## Data for crystals that contain chlorine: elastic constant C11 and formation energy

Listed below are the elastic constant C11 and formation energy of 12 crystals that contain chlorine. All values were obtained from calculations with PBEsol in the unnamed plane-wave code.

<table>
<tr><th>crystal</th><th>C11 (GPa)</th><th>formation energy (eV/atom)</th></tr>
<tr><td>ScCu2N2Cl (P-6m2)</td><td>198.4</td><td>−0.372</td></tr>
<tr><td>MgZr2As3Cl (P4/mmm)</td><td>142.6</td><td>−0.960</td></tr>
<tr><td>Li2HCl (R-3m)</td><td>68.2</td><td>−1.074</td></tr>
<tr><td>Cs2AuPCl6 (P4/mmm)</td><td>79.0</td><td>−1.108</td></tr>
<tr><td>LiNbCl3 (P6_3/mmc)</td><td>44.1</td><td>−1.172</td></tr>
<tr><td>Cs2SnCl6 (Fm-3m)</td><td>17.0</td><td>−1.610</td></tr>
<tr><td>Mg2BrCl3 (P-6m2)</td><td>39.1</td><td>−1.640</td></tr>
<tr><td>K4I3Cl (Im-3m)</td><td>37.5</td><td>−1.643</td></tr>
<tr><td>Pb2ClF3 (R3m)</td><td>68.8</td><td>−2.028</td></tr>
<tr><td>ThNCl (P4/nmm)</td><td>188.3</td><td>−2.221</td></tr>
<tr><td>Ba2ClF3 (R3m)</td><td>69.1</td><td>−3.544</td></tr>
<tr><td>Ca2ClF3 (R3m)</td><td>99.5</td><td>−3.548</td></tr>
</table>

The elastic constant C11 and the formation energy do not appear to be related in any clear way here. Of the crystals listed, ScCu2N2Cl has the highest elastic constant C11, at 198.4 GPa, and Cs2SnCl6 the lowest, at 17.0 GPa.